Using VASP 6.6.1 with PBEsol, I obtained the linear thermal expansion coefficient at 300 K and effective hole mass of 17 crystals of space group R3m, listed in the table below.

\begin{tabular}{lrr}
\hline
crystal & linear thermal expansion at 300 K (×10⁻⁶/K) & hole mass (mₑ) \\
\hline
NaCNO & 38.07 & 2.44 \\
Rb2IBrO6 & 48.58 & 1.35 \\
ScInN2 & 3.58 & 0.93 \\
MgCdS2 & 4.33 & 0.45 \\
Al3InP4 & 3.42 & 0.33 \\
CdZnS2 & 5.91 & 0.33 \\
InAlN2 & 3.89 & 0.33 \\
MgZnSeS & 6.73 & 0.32 \\
MgZnTe2 & 6.56 & 0.27 \\
Al4SbAs2P & 4.02 & 0.26 \\
B2SbAs & 4.67 & 0.22 \\
Si7Ge & 2.97 & 0.20 \\
Ga4AsP3 & 5.47 & 0.18 \\
GaInP2 & 5.25 & 0.16 \\
Ga3AlAs4 & 5.77 & 0.10 \\
AlInAs2 & 4.90 & 0.09 \\
GaAlSb2 & 5.67 & 0.08 \\
\hline
\end{tabular}

In this set, the linear thermal expansion coefficient at 300 K is largest for Rb2IBrO6 and smallest for Si7Ge. Within this set, the linear thermal expansion coefficient at 300 K and the effective hole mass vary without any evident connection.